### Crystals of space group Pmm2: longitudinal speed of sound, Young's modulus and maximum zone-centre phonon frequency without LO shift

Below you will find 11 crystals of space group Pmm2, together with their longitudinal speed of sound, Young's modulus and maximum zone-centre phonon frequency without LO shift. These numbers were calculated using the unnamed plane-wave code and PBEsol.

| crystal | longitudinal speed of sound (km/s) | Young's modulus (GPa) | max. phonon at Γ, no LO shift (cm⁻¹) |
|---|---|---|---|
| InCuAg2 | 3.846 | 73.9 | 186.38 |
| AgPtW2 | 4.748 | 271.7 | 209.89 |
| AgIrWMo | 5.315 | 331.7 | 238.69 |
| BeCdSeS | 4.786 | 77.0 | 512.53 |
| TiTaCN | 6.734 | 347.2 | 617.82 |
| TiTa2NbN4 | 7.451 | 536.8 | 637.33 |
| TiWC2 | 6.838 | 358.3 | 640.28 |
| W2SiC | 5.491 | 264.4 | 651.03 |
| TiNb3N4 | 8.721 | 497.8 | 677.51 |
| HfTi2MoN4 | 7.663 | 415.8 | 694.01 |
| Ca2In2O5 | 5.390 | 86.8 | 711.90 |

- Broadly speaking, where the maximum zone-centre phonon frequency without LO shift is higher, the longitudinal speed of sound is higher as well.
- Not every pair follows this. The longitudinal speed of sound of Ca2In2O5 (5.390 km/s) is lower than that of TiTa2NbN4 (7.451 km/s), even though Ca2In2O5 has a higher maximum zone-centre phonon frequency without LO shift, 711.90 cm⁻¹ against 637.33 cm⁻¹.
- The maximum zone-centre phonon frequency without LO shift ranges from 186.38 cm⁻¹ for InCuAg2 up to 711.90 cm⁻¹ for Ca2In2O5.
- If we pick out the 3 crystals that contain silver, their average maximum zone-centre phonon frequency without LO shift is 211.65 cm⁻¹. For the others, it is 642.80 cm⁻¹.

A calculation like this says nothing about whether all of these crystals can be made. Some exist only on paper.